**Crystals of space group P-6m2: minimum optical phonon frequency and maximum zone-centre phonon frequency without LO shift**

Here are minimum optical phonon frequency and maximum zone-centre phonon frequency without LO shift for 11 crystals of space group P-6m2. The calculations used SevenNet-l3i5 and were carried out in SevenNet 0.13.0. The mean atomic mass is not a result of the calculations. It follows from the formula.

```json
[
  {"crystal": "TaReB4", "mean atomic mass (u)": 68.40, "min. optical phonon at Γ (cm⁻¹)": -197.5, "max. phonon at Γ, no LO shift (cm⁻¹)": 915},
  {"crystal": "Ga2CdSnO6", "mean atomic mass (u)": 46.66, "min. optical phonon at Γ (cm⁻¹)": -186.4, "max. phonon at Γ, no LO shift (cm⁻¹)": 634},
  {"crystal": "Sc2GaInO6", "mean atomic mass (u)": 37.04, "min. optical phonon at Γ (cm⁻¹)": -100.4, "max. phonon at Γ, no LO shift (cm⁻¹)": 677},
  {"crystal": "Pd2TeSe", "mean atomic mass (u)": 104.85, "min. optical phonon at Γ (cm⁻¹)": -90.5, "max. phonon at Γ, no LO shift (cm⁻¹)": 248},
  {"crystal": "Ni2TeS", "mean atomic mass (u)": 69.26, "min. optical phonon at Γ (cm⁻¹)": -66.9, "max. phonon at Γ, no LO shift (cm⁻¹)": 263},
  {"crystal": "MgNi4Si", "mean atomic mass (u)": 47.86, "min. optical phonon at Γ (cm⁻¹)": -56.0, "max. phonon at Γ, no LO shift (cm⁻¹)": 368},
  {"crystal": "Sc2GaAs2P", "mean atomic mass (u)": 56.74, "min. optical phonon at Γ (cm⁻¹)": -43.8, "max. phonon at Γ, no LO shift (cm⁻¹)": 385},
  {"crystal": "Sc2TlAs2P", "mean atomic mass (u)": 79.19, "min. optical phonon at Γ (cm⁻¹)": -41.5, "max. phonon at Γ, no LO shift (cm⁻¹)": 340},
  {"crystal": "Sc2InAs2P", "mean atomic mass (u)": 64.26, "min. optical phonon at Γ (cm⁻¹)": -39.6, "max. phonon at Γ, no LO shift (cm⁻¹)": 370},
  {"crystal": "HfMo2N3", "mean atomic mass (u)": 68.74, "min. optical phonon at Γ (cm⁻¹)": 47.1, "max. phonon at Γ, no LO shift (cm⁻¹)": 576},
  {"crystal": "Cu6PtRh", "mean atomic mass (u)": 84.91, "min. optical phonon at Γ (cm⁻¹)": 66.7, "max. phonon at Γ, no LO shift (cm⁻¹)": 236}
]
```

The maximum zone-centre phonon frequency without LO shift ranges from 236 cm⁻¹ for Cu6PtRh to 915 cm⁻¹ for TaReB4. The maximum zone-centre phonon frequencies without LO shift mostly run against the mean atomic masses. A crystal with a higher mean atomic mass usually has a lower maximum zone-centre phonon frequency without LO shift. Compare TaReB4 with MgNi4Si. The mean atomic mass of TaReB4, 68.40 u, is higher than the 47.86 u of MgNi4Si. The maximum zone-centre phonon frequency without LO shift of TaReB4, 915 cm⁻¹, is higher than the 368 cm⁻¹ of MgNi4Si. This goes against the tendency. The series Sc2GaAs2P 385 cm⁻¹, Sc2InAs2P 370 cm⁻¹, Sc2TlAs2P 340 cm⁻¹ replaces one element by the next one down its group. Each step lowers the maximum zone-centre phonon frequency without LO shift. Ni2TeS and HfMo2N3 have nearly the same mean atomic mass, 69.26 u and 68.74 u. Their maximum zone-centre phonon frequencies without LO shift differ clearly, at 263 cm⁻¹ and 576 cm⁻¹. In the phonon table, imaginary frequencies are listed with a minus sign. Any entry of this kind means the structure is not stable in this form.